Each row of the table is one of 8 films with (0001) faces that contain oxygen. The band gap, ionisation energy and electron affinity are given for each. The calculations used PBE+D3(BJ) and were run in CP2K 2026.2. A note on structures. These were relaxed with PBE before the calculations here.

```
crystal       crystal structure    film  band gap (eV)  ionisation energy (eV)  electron affinity (eV)
In2O3(0001)                R-3c   7.4 Å          1.502                     6.7                     5.2
MgSiO3(0001)                R-3   4.6 Å          3.482                     4.6                     1.1
Lu2O3(0001)               P-3m1  17.3 Å          3.750                     6.5                     2.7
SiO2(0001)               P3_221   5.5 Å          3.905                     8.4                     4.5
K2O(0001)                   P-3   9.1 Å          0.328                     1.6                     1.3
GaInO3(0001)                R-3  19.1 Å          1.499                     6.2                     4.7
La2O3(0001)               P-3m1   6.2 Å          3.799                     5.6                     1.8
ZnSnO3(0001)                R-3  14.3 Å          1.646                     7.0                     5.4
```

The ionisation energy and the electron affinity tend to rise together in this table. A crystal with a higher ionisation energy will most often have a larger electron affinity. A few may break the pattern. Not every pair follows the trend. For SiO2(0001) the ionisation energy is 8.4 eV and the electron affinity is 4.5 eV. For In2O3(0001) they are 6.7 eV and 5.2 eV. So SiO2(0001) has the higher ionisation energy, but its electron affinity is smaller.